## Calculated Fermi velocity and elastic constant C44 for crystals of space group R-3m

This table holds calculated Fermi velocity and elastic constant C44 for 11 crystals of space group R-3m. The method was r2SCAN, run in the unnamed code. Mean atomic mass comes from the chemical formula alone. No calculation was needed for it.

```
crystal  mean Fermi velocity (×10⁵ m/s)  mean atomic mass (u)  C44 (GPa)
AlPd                               10.1                  66.7      57.54
AuPt                                7.1                 196.0      27.47
In2AsP                              6.8                  83.9      45.68
ZrTaGe2                             4.7                 104.4     106.61
Ti2CO                               4.7                  30.9     144.77
SiSn                                4.5                  73.4      30.34
ZrNbSi2                             4.0                  60.1      99.64
ZrMoSi2                             3.7                  60.8      98.14
Ti2AsC                              3.6                  45.7     119.86
ScInTe2                             2.4                 103.7      28.81
Lu2C                                2.3                 120.7      23.36
```

- The highest elastic constant C44 belongs to Ti2CO, with 144.77 GPa. The lowest elastic constant C44 belongs to Lu2C, with 23.36 GPa.
- Crystals with a higher mean atomic mass tend to have a lower elastic constant C44. The rule is not strict.
- ZrTaGe2 is an exception. Its mean atomic mass is higher than that of AlPd (104.4 u against 66.7 u). Yet its elastic constant C44 is higher: 106.61 GPa against 57.54 GPa.
- A near match in mean atomic mass (104.4 u for ZrTaGe2, 103.7 u for ScInTe2) does not mean a near match in elastic constant C44. Here it is 106.61 GPa against 28.81 GPa.